# Crystals of space group R-3m compared by density of states near the Fermi level and Fermi velocity

Using Quantum ESPRESSO and the PBEsol method, we computed the density of states near the Fermi level and Fermi velocity for 8 crystals of space group R-3m, and the table gathers them in one place.

| crystal | DOS within 0.2 eV of the Fermi level (states/eV per atom) | mean Fermi velocity (×10⁵ m/s) |
|---|---|---|
| Pd3Pt | 1.97 | 3.0 |
| Fe2CoNi | 1.21 | 2.5 |
| Ta2SiC | 0.64 | 5.2 |
| NaTiS2 | 0.60 | 3.2 |
| VGaS2 | 0.45 | 4.8 |
| CdPb | 0.43 | 11.4 |
| La2CCl | 0.38 | 5.0 |
| HgPbTe2 | 0.36 | 7.2 |

There is a general tendency in the table for a higher density of states near the Fermi level to go along with a lower Fermi velocity. One exception is Ta2SiC. Its density of states near the Fermi level of 0.64 states/eV per atom is higher than the 0.45 states/eV per atom of VGaS2, but its Fermi velocity, at 5.2 ×10⁵ m/s, is higher than that of VGaS2, at 4.8 ×10⁵ m/s. No crystal here exceeds CdPb in Fermi velocity, which reaches 11.4 ×10⁵ m/s, and none falls below Fe2CoNi, at 2.5 ×10⁵ m/s.